**Calculated values of transverse speed of sound, minimum optical phonon frequency, longitudinal speed of sound and density, crystals of two elements**

For 11 crystals of two elements, the transverse speed of sound, minimum optical phonon frequency, longitudinal speed of sound and density were calculated with PET-OMAD-S in UPET. The results are given below.

```
crystal     structure  transverse speed of sound (km/s)  min. optical phonon at Γ (cm⁻¹)  longitudinal speed of sound (km/s)  density (g/cm³)
Ge2Sn        I4_1/amd                               2.2                               51                               4.028             5.49
W3As4          I4/mmm                               2.8                               64                               4.747            12.85
Hf2Cd          I4/mmm                               1.8                               86                               3.327            12.40
Ta4W5           P-3m1                               2.0                               88                               4.299            18.42
Al3Rh           P-6m2                               2.9                              115                               5.522             5.02
Pd8Mo          I4/mmm                               2.4                              120                               5.015            12.04
Ti3Mo4           C2/m                               2.5                              122                               5.436             8.11
FeSe2            Pa-3                               3.7                              135                               6.036             7.72
TiSi2            Cmcm                               4.9                              195                               8.002             4.14
ScAl3      Cu3Au type                               4.5                              227                               7.310             3.10
Li2O     antifluorite                               5.8                              442                               9.098             2.07
```

The transverse speed of sound mostly decreases as the density increases, with some exceptions. Compare W3As4 and Ge2Sn: the density is 12.85 g/cm³ for W3As4 and 5.49 g/cm³ for Ge2Sn, so W3As4 has the higher density. Its transverse speed of sound is nevertheless higher, at 2.8 km/s against 2.2 km/s. The density ranges from 2.07 g/cm³ for Li2O to 18.42 g/cm³ for Ta4W5.